For 7 crystals that contain carbon, the Grüneisen parameter, linear thermal expansion coefficient at 300 K and formation energy were obtained from PET-OMAD-S calculations carried out in UPET 0.3.1, and the results are compiled below.

\begin{tabular}{lrrr}
\hline
crystal & Grüneisen parameter at 300 K & linear thermal expansion at 300 K (×10⁻⁶/K) & formation energy (eV/atom) \\
\hline
Mo3PC2 (R32) & 1.5 & 5 & -0.193 \\
ZrNb3C4 (Pm-3m) & 1.9 & 7 & -0.720 \\
Zr2TiC3 (I4/mmm) & 1.9 & 8 & -0.864 \\
ZrTi2C3 (Immm) & 1.3 & 5 & -0.865 \\
Ti3TaC4 (Pm-3m) & 1.9 & 7 & -0.932 \\
Si4GeC3 (P-43m) & 0.4 & 2 & 0.165 \\
MoC (WC type) & 1.5 & 5 & -0.222 \\
\hline
\end{tabular}

Crystals with a larger linear thermal expansion coefficient at 300 K tend to show a lower formation energy. One counterexample is found in ZrNb3C4, whose linear thermal expansion coefficient at 300 K is larger than that of ZrTi2C3 (7 ×10⁻⁶/K against 5 ×10⁻⁶/K) while its formation energy is higher (-0.720 eV/atom against -0.865 eV/atom). Averaged over the 3 crystals that contain titanium, the formation energy amounts to -0.887 eV/atom. The average over the rest of the table is -0.242 eV/atom.